Calculated minimum direct gap, ionisation energy and electron affinity for 8 films with (001) faces that contain germanium. Method: PBEsol. Code: VASP. Relaxation was done separately, with PBE.

\begin{tabular}{lrrrrr}
\hline
crystal & crystal structure & film & minimum direct gap (eV) & ionisation energy (eV) & electron affinity (eV) \\
\hline
SiGeO4(001) & P2\_1/c & 4.7 Å & 3.96 & 8.287 & 4.3 \\
HfGeO4(001) & I4\_1/a & 10.6 Å & 3.60 & 7.598 & 4.2 \\
GeSnO4(001) & P2\_1/c & 10.3 Å & 1.03 & 7.234 & 6.2 \\
MgGeO3(001) & C2/c & 10.3 Å & 2.04 & 6.673 & 4.7 \\
SiGe(001) & Pmma & 5.6 Å, H-capped & 1.83 & 5.262 & 3.4 \\
Ge(001) & P4\_32\_12 & 9.0 Å, H-capped & 1.32 & 5.100 & 3.8 \\
Si3Ge(001) & Cmcm & 5.9 Å, H-capped & 1.42 & 4.790 & 3.4 \\
SiGe4(001) & C2/m & 16.5 Å, H-capped & 0.76 & 4.556 & 3.8 \\
\hline
\end{tabular}

Minimum direct gap runs from 0.76 eV for SiGe4(001) up to 3.96 eV for SiGeO4(001). Ionisation energy and minimum direct gap tend to rise together here. There are exceptions. Compare GeSnO4(001) and SiGe(001). GeSnO4(001) has the higher ionisation energy, 7.234 eV against 5.262 eV. But its minimum direct gap is smaller, 1.03 eV against 1.83 eV. 4 crystals contain oxygen. Their mean minimum direct gap is 2.66 eV. The others average 1.33 eV.